## Calculated density and volume per atom of crystals of four elements

Using VASP at the r2SCAN level, I obtained the density and volume per atom for 10 crystals of four elements, as tabulated below. Note on the mass column: these values follow from the formulas and were not computed.

| crystal | structure | mean atomic mass (u) | density (g/cm³) | volume per atom (Å³) |
|---|---|---|---|---|
| YSc4Al2N7 | I4mm | 30 | 4.433 | 11.258 |
| BaZrAl2O6 | R32 | 38 | 5.804 | 10.828 |
| Ti3Mo3C2N4 | P3m1 | 43 | 7.003 | 10.107 |
| ZrHfMo4N6 | P312 | 61 | 9.594 | 10.638 |
| ScAl2InAs4 | I4/mmm | 64 | 5.236 | 20.352 |
| K2PbPCl | Cmmm | 70 | 3.500 | 33.383 |
| LaYAu2O4 | P-6m2 | 86 | 7.921 | 17.970 |
| Cs2MgCdBr6 | P-3m1 | 88 | 4.278 | 34.232 |
| TaRuWC | P-6m2 | 119 | 14.865 | 13.346 |
| LaAuBiSb | Pmm2 | 167 | 10.127 | 27.326 |

As a rule, though not without exceptions, the crystals with a larger volume per atom are also those whose mean atomic mass is higher. An exception is found for K2PbPCl and TaRuWC: the volume per atom of K2PbPCl is larger (33.383 Å³ against 13.346 Å³), yet its mean atomic mass is lower (70 u against 119 u). I find another exception in YSc4Al2N7 and Ti3Mo3C2N4. With 11.258 Å³ against 10.107 Å³, YSc4Al2N7 has the larger volume per atom, but its mean atomic mass is lower than that of Ti3Mo3C2N4, at 30 u compared with 43 u. Of all entries, Cs2MgCdBr6 has the largest volume per atom (34.232 Å³) and Ti3Mo3C2N4 the smallest (10.107 Å³).